Density of states near the Fermi level and volume per atom of crystals of space group P3m1

The table below collects the density of states near the Fermi level and volume per atom for 7 crystals of space group P3m1, computed with vdW-DF-C09 in SIESTA 5.4.2. Mean atomic mass is different: there is no calculation behind it, just the chemical formula.

\begin{tabular}{lrrr}
\hline
crystal & DOS within 0.2 eV of the Fermi level (states/eV per atom) & mean atomic mass (u) & volume per atom (Å³) \\
\hline
Si3C & 0.2 & 24.1 & 14.839 \\
GaBPN & 0.2 & 31.4 & 13.014 \\
NbVC & 0.6 & 52.0 & 12.330 \\
Ge3C & 0.2 & 57.5 & 17.584 \\
Sn3C & 0.5 & 92.0 & 23.796 \\
Re2TeS3 & 0.8 & 99.4 & 18.664 \\
CoCuSnBi & 0.7 & 112.5 & 18.535 \\
\hline
\end{tabular}

Most of the time, the crystal with the higher mean atomic mass is also the one with the higher density of states near the Fermi level. Take Ge3C and NbVC, though. The mean atomic mass of Ge3C is higher, 57.5 u to 52.0 u, but its density of states near the Fermi level, at 0.2 states/eV per atom, is lower than the 0.6 states/eV per atom of NbVC.